## Values of lattice parameter a, maximum zone-centre phonon frequency without LO shift and minimum optical phonon frequency for crystals of space group P-6m2 that contain sulfur

With rev-vdW-DF2 in CP2K, the lattice parameter a, maximum zone-centre phonon frequency without LO shift and minimum optical phonon frequency were calculated for 14 crystals of space group P-6m2 that contain sulfur, and the table collects the results.

```
crystal    a (Å)  max. phonon at Γ, no LO shift (cm⁻¹)  min. optical phonon at Γ (cm⁻¹)
ReSeS       3.23                                341.45                             19.0
NbSnS4      3.50                                359.10                            -29.3
TaSeS       3.38                                388.65                             11.2
TaMoSe2S2   3.32                                391.21                             16.5
TaNbS4      3.32                                399.42                             27.7
WMoTe2S2    3.36                                399.57                             19.1
MoSnS4      3.42                                408.68                             33.4
WSeS        3.24                                419.88                             18.5
HfMoS4      3.34                                424.59                             23.8
NbMoS4      3.26                                435.86                             30.4
TaMoS4      3.25                                445.91                             23.7
MoSeS       3.24                                451.65                             24.9
ReMoS4      3.19                                451.96                             30.4
Al2SeS      3.67                                475.58                             27.0
```

In this table, the lattice parameter a and the maximum zone-centre phonon frequency without LO shift show no clear connection. In the table, the largest lattice parameter a belongs to Al2SeS (3.67 Å) and the smallest lattice parameter a to ReMoS4 (3.19 Å).

In the table below, negative frequencies denote imaginary modes, which show that the structure is not stable in this form.